### Calculated maximum atomic spin moment and formation energy of crystals that contain oxygen

For 12 crystals that contain oxygen, the maximum atomic spin moment and formation energy were calculated with PBEsol using GPAW 26.7.0. The results are given below.

\begin{tabular}{lrr}
\hline
crystal & max. spin moment of an atom (μB) & formation energy (eV/atom) \\
\hline
ZrTiTa2O8 (Pmm2) & 0.631 & -2.857 \\
Ti3VO8 (P6\_3mc) & 0.784 & -2.800 \\
Ca2ZnCoSi4O12 (C2) & 2.554 & -2.545 \\
Mg3CoSi2O8 (Pmc2\_1) & 2.542 & -2.487 \\
NbMnO4 (Cmmm) & 3.485 & -2.238 \\
Sr2RuSnO6 (I4/m) & 1.375 & -2.045 \\
Ca2MnPbO6 (I4/m) & 2.667 & -2.000 \\
ZrMn2PbO6 (R3) & 4.069 & -1.995 \\
Ba3Ru2SnO9 (P-3m1) & 1.288 & -1.960 \\
Co2WSiO7 (Cm) & 2.493 & -1.688 \\
AlRuBi2O6 (R-3) & 0.712 & -1.535 \\
VCuTeO (P4/nmm) & 1.931 & -0.784 \\
\hline
\end{tabular}

The largest maximum atomic spin moment in the table belongs to ZrMn2PbO6, at 4.069 μB. The smallest maximum atomic spin moment belongs to ZrTiTa2O8, at 0.631 μB. No consistent relation between the maximum atomic spin moment and the formation energy is apparent here. Averaged over the 3 crystals that contain manganese, the maximum atomic spin moment is 3.407 μB, against 1.590 μB for the rest.